### Calculated lattice parameter a, effective electron mass and Debye temperature of crystals of space group Fm-3m that contain oxygen

The table lists the lattice parameter a, effective electron mass and Debye temperature of 9 crystals of space group Fm-3m that contain oxygen, as calculated with PBE in the unnamed plane-wave code.

```
crystal    a (Å)  electron mass (mₑ)  elastic Debye temperature (K)
KScTi2O6   7.745                0.59                         726.82
KLaTi2O6   7.858                0.59                         654.36
BaSrTi2O6  7.959                0.60                         628.09
Ba2TaAlO6  8.030                0.91                         499.45
KYHf2O6    8.235                0.54                         497.39
KLaHf2O6   8.281                4.01                         485.06
BaSrHf2O6  8.358                0.49                         481.64
Ba2TiPbO6  8.344                0.37                         446.27
Sr2HfPbO6  8.420                0.31                         409.64
```

For Sr2HfPbO6, a lattice parameter a of 8.420 Å is calculated, which is the largest in the table. The smallest lattice parameter a is that of KScTi2O6, 7.745 Å. Crystals with a higher Debye temperature tend to have a smaller lattice parameter a. This does not hold for every pair. BaSrHf2O6 has a higher Debye temperature than Ba2TiPbO6 (481.64 K against 446.27 K), but a larger lattice parameter a (8.358 Å against 8.344 Å).